### Results for point defects in crystals that contain nitrogen: change in volume per atom, substitution energy, maximum atomic spin moment and distance to the site's neighbours

Below are 14 point defects in crystals that contain nitrogen with their change in volume per atom, substitution energy, maximum atomic spin moment and distance to the site's neighbours. All values come from r2SCAN calculations run in the unnamed code.

| crystal | crystal structure | defect | change in volume (%) | substitution energy (eV) | max. spin moment of an atom (μB) | mean distance to neighbours (Å) |
|---|---|---|---|---|---|---|
| Y2CN2O2 | P6_3/mmc | Al-doped, cell of 42 atoms | 2.617 | 3.784 | 0.149 | 1.6947 |
| GaN | wurtzite | Te-doped, cell of 36 atoms | 3.280 | 7.187 | 0.176 | 2.2595 |
| ScAl2GaN4 | Pm | Zn-doped, cell of 32 atoms | 0.262 | 2.723 | 0.180 | 1.9964 |
| AlGaB4N6 | Cm | Pb-doped, cell of 72 atoms | 3.212 | 10.467 | 0.217 | 2.0953 |
| MgScGaSnN4 | Pm | Si-doped, cell of 32 atoms | 4.466 | 3.866 | 0.221 | 2.5064 |
| Si3GeSn2N8 | Pm | Sb-doped, cell of 28 atoms | 0.089 | 1.743 | 0.226 | 2.0319 |
| Si3N4 | P31c | Zn-doped, cell of 28 atoms | 2.625 | 6.624 | 0.399 | 1.9221 |
| Th2BrN2Cl | P2_1/m | Se-doped, cell of 24 atoms | -0.819 | 2.242 | 0.403 | 3.5472 |
| Si2N2O | Cmc2_1 | Cd-doped, cell of 40 atoms | 2.397 | 9.117 | 0.505 | 2.1180 |
| Sn3N4 | P31c | C-doped, cell of 28 atoms | 0.680 | 2.672 | 0.551 | 2.1102 |
| ZnSiN2 | Pna2_1 | Cu-doped, cell of 32 atoms | -0.140 | 2.253 | 0.563 | 2.0473 |
| TaNO | C2/m | Pb-doped, cell of 48 atoms | 1.710 | 8.646 | 0.602 | 2.2658 |
| YGa2N3 | P3m1 | Mn-doped, cell of 24 atoms | 0.290 | 0.867 | 3.276 | 2.0187 |
| ZrTi2N3 | I4/mmm | Mn-doped, cell of 30 atoms | 0.509 | 2.494 | 3.765 | 2.2398 |

The substitution energy is highest for Pb-doped AlGaB4N6 and lowest for Mn-doped YGa2N3, with values of 10.467 eV and 0.867 eV. The substitution energy and the change in volume per atom tend to rise together: where the substitution energy is higher, the change in volume per atom is usually larger. Compare Cd-doped Si2N2O and Si-doped MgScGaSnN4: the substitution energy of Cd-doped Si2N2O is higher (9.117 eV against 3.866 eV), while its change in volume per atom of 2.397 % is smaller than the 4.466 % of Si-doped MgScGaSnN4.

Only neutral defects are considered. Their energies assume atoms are exchanged with the pure elements.